## Calculated maximum zone-centre phonon frequency without LO shift and density of states near the Fermi level for crystals of space group P4/mmm

For 12 crystals of space group P4/mmm, the table gives the maximum zone-centre phonon frequency without LO shift and density of states near the Fermi level calculated with PBE in Quantum ESPRESSO.

| crystal | max. phonon at Γ, no LO shift (cm⁻¹) | DOS within 0.2 eV of the Fermi level (states/eV per atom) |
|---|---|---|
| TiTaRu2 | 264.2 | 0.822 |
| TiAl5CoW | 375.1 | 0.700 |
| IrRuSi2 | 403.4 | 0.668 |
| ScV4N5 | 745.0 | 0.601 |
| TiVC2 | 675.8 | 0.434 |
| Al2PtRh | 373.6 | 0.411 |
| AlFe2Co3 | 349.2 | 0.397 |
| NiAuSi4 | 331.2 | 0.393 |
| NiRuSi4 | 383.1 | 0.354 |
| HfNbC2 | 620.9 | 0.303 |
| HgPd | 148.7 | 0.284 |
| CdPbH4 | 920.0 | 0.116 |

The highest maximum zone-centre phonon frequency without LO shift in the table belongs to CdPbH4 (920.0 cm⁻¹), the lowest to HgPd (148.7 cm⁻¹). No clear relation between density of states near the Fermi level and maximum zone-centre phonon frequency without LO shift can be seen in this table.